**Table of density and mean nearest-neighbour distance for crystals that contain oxygen**

The values in the following table are the density and mean nearest-neighbour distance of 9 crystals that contain oxygen. I obtained them from r2SCAN calculations carried out in VASP.

```
crystal     structure  density (g/cm³)  mean nearest-neighbour distance (Å)
ScPb2BiO6        Amm2             8.65                               2.1284
Sr3Hf2TaO9     P4/mmm             7.68                               2.2021
La3LuO6            Cm             7.35                               2.3106
ZrO2         fluorite             6.21                               2.2040
LaAlO3            R3m             5.25                               1.9633
SrCaZr2O6        Cmmm             4.95                               2.1813
CrMoO6           Amm2             3.57                               1.6861
Mg3FeSi2O8     Pmc2_1             3.55                               1.7538
BeO         rock salt             3.49                               1.8122
```

I see a general tendency for the mean nearest-neighbour distance to be larger in crystals whose density is higher. ScPb2BiO6 has a higher density than ZrO2 (8.65 g/cm³ against 6.21 g/cm³), yet its mean nearest-neighbour distance is smaller: 2.1284 Å against 2.2040 Å.